### Computed density and band gap for crystals of space group Pm that contain nitrogen

We calculated the density and band gap of 15 crystals of space group Pm that contain nitrogen with PBE, using VASP, and collect the results here.

| crystal | density (g/cm³) | band gap (eV) |
|---|---|---|
| Sc2GaBN4 | 4.4 | 1.9 |
| ZrSi2Ge2SnN8 | 4.6 | 1.8 |
| HfSi2Ge2SnN8 | 5.4 | 1.7 |
| MgScGaSnN4 | 4.7 | 1.1 |
| Hf2GeSn3N8 | 6.5 | 0.7 |
| Y3Sc4InN8 | 5.4 | 0.5 |
| Y3Sc4GaN8 | 5.2 | 0.4 |
| Y3Sc4AlN8 | 4.9 | 0.3 |
| Al4Ga4P3N5 | 4.0 | 0.0 |
| HfTiCN | 9.4 | 0.0 |
| Ga3SbN4 | 6.1 | 0.0 |
| Hf2Ti3Mo3N8 | 8.9 | 0.0 |
| AlGaPN | 3.7 | 0.0 |
| GaIn5N6 | 6.6 | 0.0 |
| Sc4Ga3PN8 | 4.3 | 0.0 |

Sorting the crystals by band gap does not put them in any recognizable order of density. Along Y3Sc4AlN8 4.9 g/cm³, Y3Sc4GaN8 5.2 g/cm³, Y3Sc4InN8 5.4 g/cm³, where one element moves down its group and the rest stays the same, the density goes up at every step.